Calculated minimum direct gap and electron affinity for films that contain oxygen

We calculated the minimum direct gap and electron affinity of 12 films that contain oxygen with RPBE, using Quantum ESPRESSO. The results are listed below. The geometries used here come from earlier relaxations with PBEsol.

| crystal | crystal structure | film | minimum direct gap (eV) | electron affinity (eV) |
|---|---|---|---|---|
| TiO2(110) | I4_1/amd | 9.3 Å | 2.342 | 4.24 |
| HfO2(100) | Pca2_1 | 10.4 Å | 4.413 | 2.58 |
| Ca2MgO3(001) | – | 14 Å, Mg at the surface | 3.164 | 2.38 |
| SrCa2O3(001) | – | 14 Å, Sr at the surface | 1.692 | 1.07 |
| Al3GaO6(0001) | – | 9 Å, Ga at the surface | 3.994 | 2.20 |
| Al2O3(11-20) | R-3 | 9.6 Å | 3.785 | 3.38 |
| CaO(001) | – | 14 Å, Ca at the surface | 2.802 | 1.10 |
| Ag2O(111) | Pn-3m | 10.9 Å | 0.446 | 4.31 |
| MgZnO2(11-20) | R3m | 9.7 Å | 2.142 | 3.31 |
| ZrHfO4(110) | I4_1/a | 5.4 Å | 2.903 | 2.11 |
| YVO4(110) | I4_1/amd | 7.5 Å | 2.782 | 4.57 |
| NbNO(010) | P2_1/c | 10.0 Å | 0.741 | 2.21 |

Of all entries, YVO4(110) has the largest electron affinity (4.57 eV) and SrCa2O3(001) the smallest electron affinity (1.07 eV). No clear trend links the minimum direct gap to the electron affinity across these crystals. The mean electron affinity is 1.52 eV among the 3 crystals that contain calcium and 3.21 eV among the rest.